Using VASP with PBEsol, mean nearest-neighbour distance and band gap were calculated for 11 crystals that contain gallium. The table gives the results.

| crystal | structure | mean nearest-neighbour distance (Å) | band gap (eV) |
|---|---|---|---|
| Sc3Al2GaN6 | R3 | 1.9481 | 2.820 |
| GaAlN2 | F-43m | 1.9077 | 2.700 |
| Li3AlGa2S6 | C2/m | 2.4682 | 1.434 |
| Ga2CdSe4 | Aem2 | 2.4327 | 0.864 |
| Ti4AlGa3 | Pmmm | 2.7691 | 0.000 |
| GaInN2 | P4/mmm | 2.2340 | 0.000 |
| Mn6GaInC2 | Fm-3m | 2.0641 | 0.000 |
| Al3Ga5Au4 | P-43m | 2.6025 | 0.000 |
| La2AlGaSe6 | P4/mmm | 2.6414 | 0.000 |
| Ca2GaSb | Amm2 | 2.9535 | 0.000 |
| Ga5Ag3 | Amm2 | 2.6845 | 0.000 |

Broadly, where the mean nearest-neighbour distance is larger, the band gap is smaller. Not every pair fits. Li3AlGa2S6 has 2.4682 Å for the mean nearest-neighbour distance and Mn6GaInC2 has 2.0641 Å, but the band gap of Li3AlGa2S6 (1.434 eV) is larger than that of Mn6GaInC2 (0.000 eV). The mean nearest-neighbour distance ranges from 1.9077 Å for GaAlN2 to 2.9535 Å for Ca2GaSb. Usually PBEsol gives band gaps below the measured ones.